### Table: Fermi velocity and elastic constant C12 for crystals that contain lead

Below are the Fermi velocity and elastic constant C12 of 9 crystals that contain lead. None of these numbers comes from experiment. They were all calculated in Quantum ESPRESSO at the PBEsol level.

| crystal | structure | mean Fermi velocity (×10⁵ m/s) | C12 (GPa) |
|---|---|---|---|
| Pb2SbF | P4/mmm | 5.454 | 43.43 |
| GeSnPb2 | P-4m2 | 6.906 | 20.65 |
| Na2CdPb | F-43m | 7.444 | 23.98 |
| GePb | zinc blende | 8.319 | 33.20 |
| YCu2Pb | Heusler | 8.731 | 73.42 |
| CdPtPb | half-Heusler | 9.559 | 70.87 |
| Li2CuPb | F-43m | 10.119 | 42.34 |
| Li2AgPb | F-43m | 10.182 | 43.64 |
| CdAg2Pb | Heusler | 11.815 | 74.17 |

In this set, CdAg2Pb has the highest elastic constant C12: 74.17 GPa. GeSnPb2 lies at the other end, with 20.65 GPa. A rough rule holds in this set. A higher elastic constant C12 tends to come with a higher Fermi velocity. Treat it as a tendency only. The trend does not hold for every pair. Compare Pb2SbF with Na2CdPb. The elastic constant C12 of Pb2SbF is 43.43 GPa, that of Na2CdPb is 23.98 GPa. But the Fermi velocity of Pb2SbF is lower, at 5.454 ×10⁵ m/s against 7.444 ×10⁵ m/s. Pb2SbF and Li2AgPb have nearly equal elastic constant C12, 43.43 GPa and 43.64 GPa. Yet for Pb2SbF the Fermi velocity is 5.454 ×10⁵ m/s, and for Li2AgPb it is 10.182 ×10⁵ m/s.